**Calculated Young's modulus and elastic constant C44 of crystals that contain sulfur**

Values of Young's modulus and elastic constant C44 for 11 crystals that contain sulfur are given below. They were calculated with UPET 0.3.1 at the PET-OMAD-S level.

```
crystal	structure	Young's modulus (GPa)	C44 (GPa)
Ti2WMoSe2S2	P3m1	253.9	157.1
GeS	R3m	78.1	50.4
CsW2S6	Fd-3m	97.2	45.0
LaYS3	P3m1	48.5	37.8
Zn4TeSe2S	I-4	71.8	37.5
AlGaHgS4	I-4	58.5	31.7
InMo3S3	P6_3/m	66.9	29.4
HfCuAgHgS4	I-4	41.8	19.7
Mg3Cd3Se2S4	P3m1	43.2	13.8
Cd4Hg4TeSe4S3	R3m	37.3	11.2
Li2CuS2	P-4m2	37.5	9.0
```

The Young's modulus and the elastic constant C44 tend to increase together in this table. Compare InMo3S3 with LaYS3. The Young's modulus is 66.9 GPa for InMo3S3 and 48.5 GPa for LaYS3. The elastic constant C44 is 29.4 GPa for InMo3S3 and 37.8 GPa for LaYS3, so InMo3S3 has the lower elastic constant C44 despite its higher Young's modulus.